The table lists the band gap, density and volume per atom of 17 crystals of three elements, calculated with WC in GPAW. The mean atomic mass requires no calculation beyond the formula.

```
crystal               band gap (eV)  mean atomic mass (u)  density (g/cm³)  volume per atom (Å³)
Al5InN6 (P2/m)                  3.3                  27.8            5.082                 9.089
MgBeC (half-Heusler)            0.9                  15.1            2.524                 9.940
Mg2GeO4 (spinel)                3.1                  26.5            4.320                10.171
AlInO3 (P6_3/mmc)               2.3                  38.0            5.761                10.942
Zr2VC3 (P-3m1)                  0.0                  44.9            6.555                11.376
TaCo2Ru (P4/mmm)                0.0                 100.0           13.117                12.655
KNbO3 (Amm2)                    2.1                  36.0            4.662                12.822
NaBe2Ge2 (P4/nmm)               0.0                  37.3            4.010                15.427
LaYN2 (P4/mmm)                  0.0                  64.0            6.519                16.292
HfNbGe4 (F222)                  0.0                  93.7            9.345                16.642
Bi2SeO2 (I4/mmm)                0.4                 105.8            9.637                18.227
SiGe2Sn (P-4m2)                 0.0                  73.0            4.901                24.736
Sn2SeS (P4/mmm)                 0.0                  87.1            5.803                24.927
ZnCdSe2 (P3m1)                  0.6                  83.9            5.551                25.109
Ga2CdSe4 (P-42m)                1.0                  81.1            5.309                25.366
AlAgTe2 (P3m1)                  0.0                  97.5            6.203                26.105
AlGaBi2 (P-4m2)                 0.0                 128.7            6.702                31.881
```

Crystals with a higher density mostly have a higher mean atomic mass as well. Zr2VC3 and ZnCdSe2 run against this tendency. Zr2VC3 has the higher density, 6.555 g/cm³ against 5.551 g/cm³, but its mean atomic mass, 44.9 u, is lower than the 83.9 u of ZnCdSe2. ZnCdSe2 has heavier atoms than Zr2VC3 and is nevertheless less dense. Its atoms take up more room, 25.109 Å³ per atom compared with 11.376 Å³, and since density is mean atomic mass over volume per atom, this is what makes ZnCdSe2 the less dense crystal. Another counterexample: the density is higher for AlInO3 (5.761 g/cm³) than for SiGe2Sn (4.901 g/cm³), whereas the mean atomic mass is lower for AlInO3 (38.0 u) than for SiGe2Sn (73.0 u). The lower density of SiGe2Sn comes from the room its atoms occupy (24.736 Å³ per atom, against 10.942 Å³ for AlInO3). Its mean atomic mass is higher, but density is mean atomic mass divided by volume per atom, and here the volume ratio is the greater.